For this table we took 9 rhenium-doped crystals and ran PET-OMat-S calculations in UPET to get their change in volume per atom, distance to the site's neighbours and substitution energy.

```
crystal,crystal structure,defect,change in volume (%),mean distance to neighbours (Å),substitution energy (eV)
ScTaO4,P2/c,"Re-doped, cell of 24 atoms",-0.3,1.992,5.95
Ge,diamond,"Re-doped, cell of 32 atoms",-0.1,2.431,3.19
Cu2ZnSnS4,I-4,"Re-doped, cell of 32 atoms",2.6,2.259,2.95
GeTe,R3m,"Re-doped, cell of 54 atoms",-1.8,2.779,2.88
MoN,P6_3mc,"Re-doped, cell of 32 atoms",-0.1,2.176,1.55
In2S3,R-3c,"Re-doped, cell of 30 atoms",-1.8,2.411,1.38
W,bcc,"Re-doped, cell of 32 atoms",-0.2,2.755,0.13
WSiGe,Pmmn,"Re-doped, cell of 24 atoms",-0.3,2.694,0.07
Nb3W,Pmmm,"Re-doped, −0.8% biaxial strain in the (100) plane, cell of 32 atoms",-0.7,2.788,-0.78
```

Of all the crystals, Re-doped Nb3W had the largest distance to the site's neighbours, 2.788 Å, and Re-doped ScTaO4 had the smallest distance to the site's neighbours, 1.992 Å. On the whole, substitution energy and distance to the site's neighbours pulled in opposite directions here. Where the substitution energy was higher, the distance to the site's neighbours was mostly smaller. Take Re-doped Ge and Re-doped MoN. Re-doped Ge had a higher substitution energy (3.19 eV vs. 1.55 eV) but a larger distance to the site's neighbours (2.431 Å vs. 2.176 Å), which went against the trend. Averaged over the 3 crystals that contain tungsten, the distance to the site's neighbours came to 2.746 Å, and over the rest to 2.341 Å. We treated the defects as neutral. Their energies assumed that atoms were exchanged with the pure elements.